Below are the static permittivity and density of 9 crystals of four elements. All values come from calculations with r2SCAN in the unnamed code.

```
crystal     structure  static relative permittivity  density (g/cm³)
Mg3ZnSe2S2         C2                           7.1              3.2
BeAl2SiAs4      I-42m                          10.6              3.9
Ba2CdSe2F2      P-4m2                          11.4              5.5
Ac2BrClO2        P4mm                          13.3              7.4
AlInBN3          P3m1                          27.5              5.1
Sr2ZrPdO6       Fm-3m                          29.4              6.0
TaNbV2O10          Pm                          40.8              4.9
YSc2InN4          R3m                          45.7              5.8
ZrTi2Pb3O9       Pmm2                          83.5              7.7
```

As a tendency, a higher density goes with a higher static permittivity. A few crystals may depart from it. Not every pair follows the tendency. Ac2BrClO2 has the higher density (7.4 g/cm³, compared with 4.9 g/cm³ for TaNbV2O10), yet its static permittivity is lower (13.3, compared with 40.8). With 7.7 g/cm³, the density of ZrTi2Pb3O9 is the highest in the table. The density of Mg3ZnSe2S2, 3.2 g/cm³, is the lowest. The 4 crystals that contain oxygen have a mean density of 6.5 g/cm³. For the others, the mean is 4.7 g/cm³.